This table summarises the lattice parameter a and density of 11 crystals of space group F-43m that contain oxygen. Each value comes from a PBE calculation run in VASP.

```
crystal      a (Å)  density (g/cm³)
TiSiO4      7.9506             1.85
HfMoPbO6    8.0068             7.47
BaCaZrSnO6  8.3134             5.59
SrDyMgSbO6  8.3241             5.67
ZnFe5O8     8.4634             5.18
Fe3O4       8.4645             5.07
BaSrDySbO6  8.4647             6.63
SrCaHfBiO6  8.4844             6.65
LiAlIr4O8   8.6128             9.68
LiGaIr4O8   8.7128             9.78
LiInIr4O8   8.9048             9.58
```

Of the crystals listed, LiGaIr4O8 has the highest density (9.78 g/cm³) and TiSiO4 the lowest (1.85 g/cm³). There is a broad tendency for a larger lattice parameter a to go with a higher density. The tendency does not hold for Fe3O4 and HfMoPbO6. The lattice parameter a is 8.4645 Å for Fe3O4 and 8.0068 Å for HfMoPbO6, while the density is 5.07 g/cm³ and 7.47 g/cm³ respectively, so the density of Fe3O4 is lower.